For 12 point defects in crystals that contain nitrogen, the change in volume per atom and distance to the site's neighbours were calculated with r2SCAN, using VASP 6.6.1, and are given in the following table.

| crystal | crystal structure | defect | change in volume (%) | mean distance to neighbours (Å) |
|---|---|---|---|---|
| Y2Sc5InN8 | Cmmm | 16.7% Zr | -1.05 | 2.2347 |
| Si5SnN8 | Pm | B-doped, cell of 28 atoms | -2.47 | 1.6807 |
| Hf4CN3 | Cmmm | 8.33% B | 1.26 | 2.2787 |
| Ge3Sn3N8 | R-3m | Bi-doped, cell of 28 atoms | 2.55 | 2.2631 |
| Si3Ge3N8 | Pm | In-doped, cell of 28 atoms | 3.40 | 2.0204 |
| GeSn5N8 | F-43m | 20% Sb | 2.45 | 2.0946 |
| ScN | rock salt | 25% C | 3.02 | 2.2766 |
| LiH2N | I-4 | 25% C | 4.85 | 1.1081 |
| Si3N4 | P6_3/m | Al-doped, cell of 28 atoms | 1.64 | 1.8280 |
| NbN | WC type | 5.56% Ta | -0.03 | 2.2182 |
| TaNb2CN2 | P3m1 | Cl-doped, cell of 24 atoms | 2.99 | 2.3724 |
| CuCSN | R3m | 25% Cd | 14.45 | 2.3066 |

The largest change in volume per atom in the table belongs to CuCSN with 25% Cd, with 14.45 %, and the smallest to B-doped Si5SnN8, with -2.47 %. No systematic dependence of the distance to the site's neighbours on the change in volume per atom can be discerned among the crystals listed. Averaged over the 3 crystals that contain carbon, the change in volume per atom is 6.23 %, compared with 1.60 % for the others.